## Table of density and mean nearest-neighbour distance for crystals of space group R-3m

The table below lists the density and mean nearest-neighbour distance of 12 crystals of space group R-3m, calculated with r2SCAN in VASP.

| crystal | density (g/cm³) | mean nearest-neighbour distance (Å) |
|---|---|---|
| SiC | 3.043 | 1.7607 |
| Ca3Mn2O8 | 3.677 | 1.8277 |
| Mg2Sc3GaO8 | 3.897 | 2.0230 |
| LiMoS2 | 4.500 | 2.4865 |
| Sr3Mn2O8 | 4.645 | 1.8712 |
| CaZrN2 | 4.961 | 2.3184 |
| AgSbS2 | 5.750 | 2.7675 |
| ScHgF4 | 6.295 | 2.1837 |
| TiIn | 6.833 | 2.9944 |
| AgBiSe2 | 7.936 | 2.8971 |
| NbIn | 8.275 | 2.9401 |
| Al2Cu5Pt | 9.352 | 2.4737 |

Of all crystals listed, TiIn shows the largest mean nearest-neighbour distance (2.9944 Å). At the other end of the range stands SiC, with 1.7607 Å. Ordering the crystals by mean nearest-neighbour distance shows that the density mostly follows. Those with a larger mean nearest-neighbour distance usually have a higher density. The trend does not hold for all pairs. The mean nearest-neighbour distance of LiMoS2 is larger than that of ScHgF4 (2.4865 Å against 2.1837 Å), but its density is lower (4.500 g/cm³ against 6.295 g/cm³). Another case of this kind concerns TiIn and Al2Cu5Pt. The mean nearest-neighbour distance of TiIn, at 2.9944 Å, is larger than the 2.4737 Å found for Al2Cu5Pt. Nevertheless, its density is lower, with 6.833 g/cm³ compared with 9.352 g/cm³. Although the mean nearest-neighbour distance of LiMoS2 (2.4865 Å) is close to that of Al2Cu5Pt (2.4737 Å), the two differ clearly in density, with 4.500 g/cm³ against 9.352 g/cm³.